We calculated the lattice parameter a and bulk modulus of 6 crystals of space group Pm-3m with HISS, using the unnamed plane-wave code. The results are listed below. The column for mean atomic mass comes from the formula, not from the calculations.

```
crystal	a (Å)	mean atomic mass (u)	bulk modulus (GPa)
Y3ScO	4.90	65.53	69
Y3InO	4.76	79.51	88
Y3AlO	4.71	61.94	91
Y3GaO	4.68	70.49	92
Ta3VC4	4.37	80.23	365
TaV3C4	4.20	47.73	359
```

The lattice parameter a ranges from 4.20 Å for TaV3C4 to 4.90 Å for Y3ScO. Crystals with a larger lattice parameter a mostly have a lower bulk modulus. Ta3VC4 and TaV3C4 go against this tendency. Ta3VC4 has the larger lattice parameter a (4.37 Å against 4.20 Å), yet its bulk modulus is higher: 365 GPa against 359 GPa.